Table of density, formation energy and mean nearest-neighbour distance for crystals that contain molybdenum

The table lists the density, formation energy and mean nearest-neighbour distance of 16 crystals that contain molybdenum, calculated with PBE in SIESTA. Mean atomic masses are given by the formula of each crystal and are not calculated results.

```
crystal             density (g/cm³)  mean atomic mass (u)  formation energy (eV/atom)  mean nearest-neighbour distance (Å)
MoSiGe (P4/nmm)                 7.4                    66                      -0.293                               2.6172
HfWMoC2 (R3m)                  12.5                    96                      -0.231                               2.1629
W3MoO12 (P4)                    6.3                    52                      -2.187                               1.8312
HfMoO5 (Pmn2_1)                 5.8                    51                      -2.523                               1.8961
RuMoN2 (Pnnm)                   9.3                    56                      -0.091                               2.1603
LiNbMoO6 (R3)                   4.4                    32                      -2.307                               1.8739
HfMoP2 (P-3m1)                  8.6                    84                      -0.857                               2.5266
Ta2NbMoP4 (Pm)                  8.8                    84                      -0.794                               2.4835
Ta3W4Mo (Pm)                   16.6                   172                       0.093                               2.6512
Mo2Pb3O7 (I4/mmm)               9.0                    77                      -1.496                               2.1669
YTaMo4 (F-43m)                  9.8                   109                       0.087                               2.8483
NiPd2Mo2Si4 (P3m1)              6.7                    64                       0.001                               2.4220
Ti2Mo2CN3 (Pmm2)                7.1                    43                      -1.018                               2.1204
Zr2MoN3 (I4/mmm)                7.6                    53                      -1.420                               2.2074
PdRuMo2 (P4/mmm)               10.6                   100                       0.231                               2.6101
TiNbMoN3 (Imm2)                 7.5                    46                      -1.205                               2.1235
```

With 16.6 g/cm³, Ta3W4Mo has the highest density of all, while the density of LiNbMoO6, 4.4 g/cm³, is the lowest in the table. As a tendency, the density is higher in those crystals whose mean atomic mass is higher. Compare HfMoP2 and RuMoN2: the first has the higher mean atomic mass, 84 u against 56 u, but its density is lower, 8.6 g/cm³ against 9.3 g/cm³. Since density is mean atomic mass over volume per atom, HfMoP2 can fall below RuMoN2 in density despite its heavier atoms. Its atoms occupy more room, at 16.2 Å³ compared with 10.0 Å³. NiPd2Mo2Si4 and TiNbMoN3 form a second exception: NiPd2Mo2Si4 has the higher mean atomic mass (64 u against 46 u), yet its density is lower (6.7 g/cm³ against 7.5 g/cm³). The volume per atom of NiPd2Mo2Si4 is 16.0 Å³, while that of TiNbMoN3 is 10.3 Å³. This difference outweighs the heavier atoms of NiPd2Mo2Si4 and makes it the less dense crystal. A mean density of 11.8 g/cm³ is found for the 3 crystals that contain tungsten, compared with 7.9 g/cm³ for the rest.